Overview of crystals of space group P6_222 with calculated lattice parameters a

The table lists the lattice parameters a of 6 crystals of space group P6_222, calculated with MS2 in VASP. The mean atomic mass column derives from the formula of each crystal, not from the calculations.

<table>
<tr><th>crystal</th><th>mean atomic mass (u)</th><th>a (Å)</th></tr>
<tr><td>SnO2</td><td>50.24</td><td>5.986</td></tr>
<tr><td>TiO2</td><td>26.62</td><td>5.775</td></tr>
<tr><td>GeO2</td><td>34.88</td><td>5.423</td></tr>
<tr><td>SiO2</td><td>20.03</td><td>5.062</td></tr>
<tr><td>WSi2</td><td>80.00</td><td>4.578</td></tr>
<tr><td>CrSi2</td><td>36.06</td><td>4.373</td></tr>
</table>

The largest lattice parameter a belongs to SnO2 (5.986 Å), the smallest to CrSi2 (4.373 Å). The lattice parameter a does not follow the mean atomic mass in any clear way here. Among the 3 crystals that contain silicon, the mean lattice parameter a is 4.671 Å, against 5.728 Å for all other entries. In the series SiO2 5.062 Å, GeO2 5.423 Å, SnO2 5.986 Å, one element moves down its group from entry to entry, and the lattice parameter a increases every time.